### Computed band gap, mean nearest-neighbour distance, effective electron mass and effective hole mass across crystals with the spinel structure

Using VASP 6.6.1 with r2SCAN, we calculated the band gap, mean nearest-neighbour distance, effective electron mass and effective hole mass of 8 crystals with the spinel structure. The results are tabulated here.

```
crystal,band gap (eV),mean nearest-neighbour distance (Å),electron mass (mₑ),hole mass (mₑ)
La2CdS4,1.5,2.697,0.3,0.9
Y2CdS4,1.6,2.619,0.3,0.6
Ag2WO4,2.0,1.991,0.6,2.4
HfGe2N4,2.8,2.029,0.7,0.9
MgSc2S4,2.0,2.488,0.6,0.6
CaCo2S4,1.2,2.356,0.6,2.0
Ga2CdO4,2.3,2.033,0.2,1.5
Sc2CdS4,1.4,2.546,0.3,0.5
```

A larger mean nearest-neighbour distance mostly goes with a smaller effective hole mass, though not in every case. Compared with MgSc2S4, La2CdS4 has a larger mean nearest-neighbour distance (2.697 Å versus 2.488 Å) and yet a larger effective hole mass (0.9 mₑ versus 0.6 mₑ). Mean nearest-neighbour distance increases monotonically along Sc2CdS4 2.546 Å, Y2CdS4 2.619 Å, La2CdS4 2.697 Å, where a single element moves down its group.